# Results for crystals of space group R3: elastic constant C13, maximum zone-centre phonon frequency without LO shift and bulk modulus

Listed below are 16 crystals of space group R3 together with their elastic constant C13, maximum zone-centre phonon frequency without LO shift and bulk modulus. These values were obtained from SevenNet-l3i5 calculations in SevenNet 0.13.0.

<table>
<tr><th>crystal</th><th>C13 (GPa)</th><th>max. phonon at Γ, no LO shift (cm⁻¹)</th><th>bulk modulus (GPa)</th></tr>
<tr><td>Mg2HfGeO6</td><td>74.17</td><td>661.4</td><td>147</td></tr>
<tr><td>Pd4Si3Ge</td><td>156.19</td><td>269.6</td><td>171</td></tr>
<tr><td>Hf3Si3N8</td><td>94.12</td><td>850.8</td><td>157</td></tr>
<tr><td>Ru4GeSn3</td><td>87.17</td><td>245.2</td><td>129</td></tr>
<tr><td>ZnCdGe2O6</td><td>45.31</td><td>648.2</td><td>110</td></tr>
<tr><td>Pt4Bi7Sb</td><td>78.20</td><td>147.6</td><td>87</td></tr>
<tr><td>Nb3AlPtMo3</td><td>168.16</td><td>308.8</td><td>206</td></tr>
<tr><td>GdGa3O6</td><td>87.08</td><td>629.8</td><td>153</td></tr>
<tr><td>Ni4Si3Ge</td><td>145.79</td><td>353.8</td><td>163</td></tr>
<tr><td>SiGeSn2O6</td><td>4.02</td><td>708.2</td><td>35</td></tr>
<tr><td>Co3IrSi3Ge</td><td>123.60</td><td>401.2</td><td>162</td></tr>
<tr><td>ScTi2BiO6</td><td>111.40</td><td>497.8</td><td>143</td></tr>
<tr><td>Lu3GaO6</td><td>100.51</td><td>606.9</td><td>156</td></tr>
<tr><td>Si3Pb3N8</td><td>128.51</td><td>883.2</td><td>143</td></tr>
<tr><td>CoNi2WO6</td><td>89.80</td><td>730.2</td><td>137</td></tr>
<tr><td>CoNi2SO6</td><td>44.35</td><td>818.5</td><td>110</td></tr>
</table>

A tendency is apparent: where the bulk modulus is higher, the elastic constant C13 is usually higher as well. One exception is Hf3Si3N8, compared with Si3Pb3N8. Although the bulk modulus of Hf3Si3N8 is higher (157 GPa against 143 GPa), its elastic constant C13 (94.12 GPa) is lower than that of Si3Pb3N8 (128.51 GPa). The results for Mg2HfGeO6 and Ru4GeSn3 do not follow the tendency either. Mg2HfGeO6 shows the higher bulk modulus of the two (147 GPa compared with 129 GPa), whereas its elastic constant C13, at 74.17 GPa, is lower than the value of 87.17 GPa obtained for Ru4GeSn3.